For each of 12 crystals of space group I4mm, the table shows the Young's modulus and maximum zone-centre phonon frequency without LO shift. These figures were computed with PBEsol, using the unnamed plane-wave code.

| crystal | Young's modulus (GPa) | max. phonon at Γ, no LO shift (cm⁻¹) |
|---|---|---|
| Ti2NbC2N | 506.4 | 659.8 |
| HfTi2C2N | 478.3 | 687.9 |
| Ti2MoCN2 | 410.7 | 697.4 |
| HfTi2N2O | 340.4 | 651.0 |
| HfNbVN3 | 294.0 | 703.4 |
| AlCoCu | 210.6 | 328.7 |
| AlCuRu | 180.3 | 304.7 |
| TaCrN2 | 146.1 | 653.8 |
| ZrHfCu | 143.8 | 191.7 |
| NbVMo | 130.2 | 259.7 |
| BaGa3Pt | 81.5 | 185.4 |
| KNa2AgO2 | 21.5 | 533.3 |

HfNbVN3 has the highest maximum zone-centre phonon frequency without LO shift in the table, 703.4 cm⁻¹. The lowest maximum zone-centre phonon frequency without LO shift belongs to BaGa3Pt, at 185.4 cm⁻¹. The Young's modulus mostly follows the maximum zone-centre phonon frequency without LO shift. A higher maximum zone-centre phonon frequency without LO shift usually comes with a higher Young's modulus.

Not every crystal fits. HfNbVN3 has the higher maximum zone-centre phonon frequency without LO shift (703.4 cm⁻¹, against 659.8 cm⁻¹ for Ti2NbC2N) but the lower Young's modulus (294.0 GPa, against 506.4 GPa). Ti2NbC2N and TaCrN2 have nearly the same maximum zone-centre phonon frequency without LO shift, 659.8 cm⁻¹ and 653.8 cm⁻¹, but clearly different Young's moduli: 506.4 GPa and 146.1 GPa. Crystals that contain nitrogen, 6 in all, average 675.5 cm⁻¹ in maximum zone-centre phonon frequency without LO shift, against 300.6 cm⁻¹ for the rest.